### Table of mean nearest-neighbour distance, Debye temperature and elastic constant C44 for crystals of the Cu3Au type

This table contains calculated mean nearest-neighbour distance, Debye temperature and elastic constant C44 for 10 crystals of the Cu3Au type. Method: PET-OMat-S. Code: UPET.

| crystal | mean nearest-neighbour distance (Å) | elastic Debye temperature (K) | C44 (GPa) |
|---|---|---|---|
| FeNi3 | 2.50 | 490.3 | 133 |
| Ru3Mo | 2.72 | 472.9 | 194 |
| TiCo3 | 2.53 | 460.5 | 132 |
| ScSi3 | 2.80 | 380.8 | 39 |
| FePd3 | 2.75 | 337.8 | 94 |
| Mg3Sn | 3.17 | 269.9 | 20 |
| AuPt3 | 2.84 | 184.7 | 58 |
| Cd3Ni | 2.95 | 168.4 | 37 |
| Th3Na | 3.57 | 161.2 | 30 |
| LaBi3 | 3.55 | 156.8 | 24 |

Th3Na has the largest mean nearest-neighbour distance in the table, 3.57 Å. The smallest is that of FeNi3, 2.50 Å. The table shows a broad inverse relation between mean nearest-neighbour distance and Debye temperature: a larger mean nearest-neighbour distance usually accompanies a lower Debye temperature.

An exception is Ru3Mo: its mean nearest-neighbour distance is larger than that of TiCo3 (2.72 Å against 2.53 Å), yet its Debye temperature is higher (472.9 K against 460.5 K). Similar mean nearest-neighbour distance does not imply similar Debye temperature: Ru3Mo and FePd3 have values of mean nearest-neighbour distance of 2.72 Å and 2.75 Å, yet values of Debye temperature of 472.9 K and 337.8 K.